# Calculated mean nearest-neighbour distance, density of states near the Fermi level, Fermi velocity and formation energy of crystals that contain silver

The following table gives calculated values for 7 crystals that contain silver: the mean nearest-neighbour distance, density of states near the Fermi level, Fermi velocity and formation energy, obtained with WC in GPAW.

| crystal | mean nearest-neighbour distance (Å) | DOS within 0.2 eV of the Fermi level (states/eV per atom) | mean Fermi velocity (×10⁵ m/s) | formation energy (eV/atom) |
|---|---|---|---|---|
| AgRu (P4/mmm) | 2.6271 | 1.40 | 3.672 | 0.65 |
| CoAg (P4/mmm) | 2.6466 | 1.20 | 2.819 | 0.47 |
| CoAg (CsCl type) | 2.6143 | 1.11 | 3.041 | 0.55 |
| MnAg3 (Cu3Au type) | 2.8537 | 0.62 | 5.201 | 0.25 |
| TiAlAg2 (P4mm) | 2.7851 | 0.62 | 3.894 | -0.17 |
| CuAgSb2 (P-3m1) | 2.7022 | 0.43 | 7.706 | 0.04 |
| CuAgGe2 (P-3m1) | 2.5157 | 0.35 | 9.235 | 0.10 |

The density of states near the Fermi level ranges from 0.35 states/eV per atom for CuAgGe2 to 1.40 states/eV per atom for AgRu. As a tendency, a higher Fermi velocity goes with a lower density of states near the Fermi level. A few crystals may depart from it. The trend does not hold for AgRu and CoAg (P4/mmm). Although AgRu has the higher Fermi velocity, 3.672 ×10⁵ m/s compared with 2.819 ×10⁵ m/s, its density of states near the Fermi level of 1.40 states/eV per atom is higher than that of CoAg (P4/mmm), 1.20 states/eV per atom.